Calculations with LAK, run in VASP, gave the net spin moment per atom, degree of spin polarisation near the Fermi level and density of states near the Fermi level of 7 crystals that contain vanadium, which are listed in the table. All structures used here had first been relaxed with r2SCAN. No calculation was needed for the mean atomic mass, which followed from the formula.

```
crystal,net moment per atom (μB),degree of spin polarisation (%),mean atomic mass (u),DOS within 0.2 eV of the Fermi level (states/eV per atom)
Ba2TiVO6 (P4/mmm),0.100,100,46.95,0.20
VSi4C5 (R3m),0.100,86,22.33,0.10
Sr2VO4 (I4/mmm),0.143,100,41.45,0.28
RbV2SbO6 (I-42m),0.200,100,40.51,0.36
V4CrN5 (I4/m),0.359,18,32.58,0.59
Hf3V2N5 (Immm),0.489,45,70.74,0.33
ZrVN2 (P4/mmm),0.550,44,42.55,0.34
```

A higher density of states near the Fermi level tended to go with a larger net spin moment per atom in this set. Against this tendency, RbV2SbO6 had a higher density of states near the Fermi level than Hf3V2N5 (0.36 states/eV per atom against 0.33 states/eV per atom) but a net spin moment per atom that was smaller (0.200 μB against 0.489 μB). We compared the 3 crystals that contain nitrogen with the rest: their mean density of states near the Fermi level was 0.42 states/eV per atom, compared with 0.24 states/eV per atom for the others. V4CrN5 gave the highest density of states near the Fermi level of all the crystals listed (0.59 states/eV per atom), and VSi4C5 gave the lowest density of states near the Fermi level (0.10 states/eV per atom).